Calculations with CP2K at the PBE level supply the work function and density of states near the Fermi level of the 15 films that contain carbon assembled in the table. The structures had been optimised beforehand with PBEsol, a different method from that of the present calculations.

| crystal | crystal structure | film | work function (eV) | DOS within 0.2 eV of the Fermi level (states/eV per atom) |
|---|---|---|---|---|
| Hf2Ta3C5(010) | Immm | 9.0 Å | 3.718 | 0.22 |
| Hf2TiC3(001) | Immm | 9.6 Å | 3.214 | 0.25 |
| Zr3CN2(10-10) | P-3m1 | 8.5 Å | 3.586 | 0.32 |
| Ti4C3N(11-20) | R-3m | 7.6 Å | 3.703 | 0.33 |
| ScTaC2(11-20) | R-3m | 7.9 Å | 3.937 | 0.34 |
| Hf4TiC5(100) | C2/m | 13.9 Å | 3.747 | 0.34 |
| SiGe3SnPb2C(010) | Amm2 | 12.4 Å | 4.427 | 0.37 |
| ZrHfCN(010) | P2_1/m | 9.7 Å | 3.232 | 0.37 |
| NbC(001) | rock salt | 8.9 Å | 3.781 | 0.38 |
| ZrTaC2(11-20) | R-3m | 9.6 Å | 3.610 | 0.38 |
| ZrNbCN(110) | P4/mmm | 6.7 Å | 2.833 | 0.42 |
| Nb2CN(110) | P4/mmm | 8.8 Å | 3.436 | 0.49 |
| CaCO(100) | I4mm | 9.0 Å | 2.604 | 0.55 |
| TaNbC(11-20) | P3m1 | 9.3 Å | 3.552 | 0.58 |
| Zr3CN(0001) | – | 10 Å, C at the surface | 4.683 | 0.72 |

Of the crystals in the table, Zr3CN(0001) has the highest density of states near the Fermi level, at 0.72 states/eV per atom, while Hf2Ta3C5(010) has the lowest, at 0.22 states/eV per atom. Across the table, the work function and the density of states near the Fermi level appear largely unrelated. A mean density of states near the Fermi level of 0.29 states/eV per atom is found for the 4 crystals that contain hafnium, whereas the others reach an average of 0.44 states/eV per atom.